For 11 crystals of three elements we list here the volume per atom, c-axis phonon-limited resistivity at 300 K, density of states near the Fermi level and c-axis Drude plasma energy, which were obtained from calculations with PBEsol, carried out in the unnamed code.

| crystal | structure | volume per atom (Å³) | c-axis phonon-limited resistivity at 300 K (μΩ cm) | DOS within 0.2 eV of the Fermi level (states/eV per atom) | c-axis Drude plasma energy (eV) |
|---|---|---|---|---|---|
| Hf3C2N | P-3m1 | 11.99 | 13.6 | 0.2 | 4.47 |
| TaVC | P3m1 | 12.17 | 22.9 | 0.4 | 2.71 |
| TiAlW2 | P4/mmm | 15.43 | 8.5 | 0.7 | 7.09 |
| LaRuSi | P4/nmm | 20.77 | 35.6 | 0.7 | 4.03 |
| TiWGe4 | P4/mmm | 15.19 | 24.8 | 0.3 | 3.63 |
| PdRhO2 | R-3m | 11.80 | 943.3 | 0.2 | 0.36 |
| CuAgSb2 | P-3m1 | 20.93 | 18.0 | 0.4 | 6.60 |
| Ti2CN | P-6m2 | 11.31 | 8.5 | 0.4 | 5.89 |
| Zr2HfN3 | P-3m1 | 11.67 | 12.8 | 0.3 | 8.02 |
| Pt2SiGe | P4mm | 15.04 | 12.4 | 0.2 | 4.43 |
| Ti2NbC3 | P-3m1 | 10.29 | 15.8 | 0.3 | 5.38 |

The highest c-axis Drude plasma energy in the table belongs to Zr2HfN3 and the lowest to PdRhO2, the two values being 8.02 eV and 0.36 eV. A tendency can be seen between the two properties, in that a higher c-axis Drude plasma energy usually comes with a lower c-axis phonon-limited resistivity at 300 K. Compare CuAgSb2 and Pt2SiGe. Although the c-axis Drude plasma energy of CuAgSb2 is higher (6.60 eV against 4.43 eV), its c-axis phonon-limited resistivity at 300 K (18.0 μΩ cm) is higher than the 12.4 μΩ cm of Pt2SiGe.